Computed minimum direct gap and effective electron mass across crystals of three elements

Calculated minimum direct gap and effective electron mass for 7 crystals of three elements (PBEsol, Elk). These calculations use geometries relaxed earlier with PBE. Unlike the other columns, the mean atomic mass follows from the formula alone.

| crystal | mean atomic mass (u) | minimum direct gap (eV) | electron mass (mₑ) |
|---|---|---|---|
| Ag3BrCl2 (P-6m2) | 79.1 | 0.57 | 0.223 |
| ScInN2 (P4/mmm) | 46.9 | 0.61 | 0.087 |
| LiAuCl2 (P3m1) | 68.7 | 1.17 | 0.343 |
| Ca2NF (P-3m1) | 28.3 | 1.56 | 0.353 |
| NaBeAs (half-Heusler) | 35.6 | 1.67 | 0.364 |
| Li3BrCl2 (P-6m2) | 28.6 | 4.47 | 0.458 |
| NaLiCl2 (P4/mmm) | 25.2 | 5.24 | 0.423 |

Of all entries, NaLiCl2 shows the largest minimum direct gap (5.24 eV) and Ag3BrCl2 the smallest (0.57 eV). The minimum direct gap broadly follows the effective electron mass: a larger effective electron mass usually comes with a larger minimum direct gap. Ag3BrCl2 goes against this: its effective electron mass is larger than that of ScInN2 (0.223 mₑ against 0.087 mₑ), yet its minimum direct gap of 0.57 eV is smaller than the 0.61 eV of ScInN2. The 3 crystals that contain lithium have a mean minimum direct gap of 3.63 eV, the others one of 1.10 eV.